Crystals that contain zirconium: electron mean free path at 300 K, basal-plane phonon-limited resistivity at 300 K and volume per atom

The table lists the electron mean free path at 300 K, basal-plane phonon-limited resistivity at 300 K and volume per atom of 7 crystals that contain zirconium. All values were calculated with r2SCAN in the unnamed code.

\begin{tabular}{lrrrr}
\hline
crystal & structure & electron mean free path at 300 K (nm) & basal-plane phonon-limited resistivity at 300 K (μΩ cm) & volume per atom (Å³) \\
\hline
ZrAu & P4/nmm & 8.96 & 14.04 & 19.921 \\
ZrTaAl2 & P4/mmm & 8.72 & 14.34 & 17.761 \\
ZrHfN2 & R-3m & 4.24 & 17.88 & 11.835 \\
Zr2C & R-3m & 6.33 & 21.05 & 17.346 \\
ZrTaCN & P3m1 & 10.38 & 30.94 & 11.586 \\
ZrNbN2 & P-6m2 & 4.52 & 46.91 & 11.295 \\
ZrHf2WN4 & P3m1 & 5.57 & 61.40 & 11.300 \\
\hline
\end{tabular}

Basal-plane phonon-limited resistivity at 300 K and volume per atom tend to move in opposite directions. Where the basal-plane phonon-limited resistivity at 300 K is higher, the volume per atom is usually smaller. Compare Zr2C with ZrHfN2. The basal-plane phonon-limited resistivity at 300 K is 21.05 μΩ cm for Zr2C and 17.88 μΩ cm for ZrHfN2. The volume per atom, however, is 17.346 Å³ for Zr2C and 11.835 Å³ for ZrHfN2, so that of Zr2C is larger. 4 crystals in the table contain nitrogen. Their mean volume per atom is 11.504 Å³. The remaining crystals average 18.343 Å³. The volume per atom of ZrAu is the largest in this set, at 19.921 Å³. At the other end, ZrNbN2 has a volume per atom of 11.295 Å³.